**Data for crystals that contain aluminium: formation energy and density of states near the Fermi level**

The table lists the formation energy and density of states near the Fermi level of 7 crystals that contain aluminium, calculated with r2SCAN+SOC in the unnamed code. Mean atomic masses are derived from the formulas, not from the calculations.

| crystal | structure | mean atomic mass (u) | formation energy (eV/atom) | DOS within 0.2 eV of the Fermi level (states/eV per atom) |
|---|---|---|---|---|
| Al2W5Mo | P-4m2 | 133.64 | −0.10 | 0.404 |
| ZrTaAlC | P6_3mc | 77.79 | −0.71 | 0.316 |
| AlAu5 | P-62m | 168.64 | −0.15 | 0.288 |
| Al7Cu | Fm-3m | 31.55 | −0.02 | 0.285 |
| Al2CuIr | P4/mmm | 77.43 | −0.62 | 0.252 |
| AlCd2Cu5 | I4/mmm | 71.19 | −0.05 | 0.230 |
| AlSb3PN3 | P3m1 | 58.16 | 0.18 | 0.127 |

No crystal in the table exceeds Al2W5Mo in density of states near the Fermi level (0.404 states/eV per atom), and none falls below AlSb3PN3 (0.127 states/eV per atom). A higher mean atomic mass mostly goes with a higher density of states near the Fermi level in these crystals. An exception is AlCd2Cu5: its mean atomic mass is higher than that of Al7Cu (71.19 u against 31.55 u), yet its density of states near the Fermi level is lower (0.230 states/eV per atom against 0.285 states/eV per atom).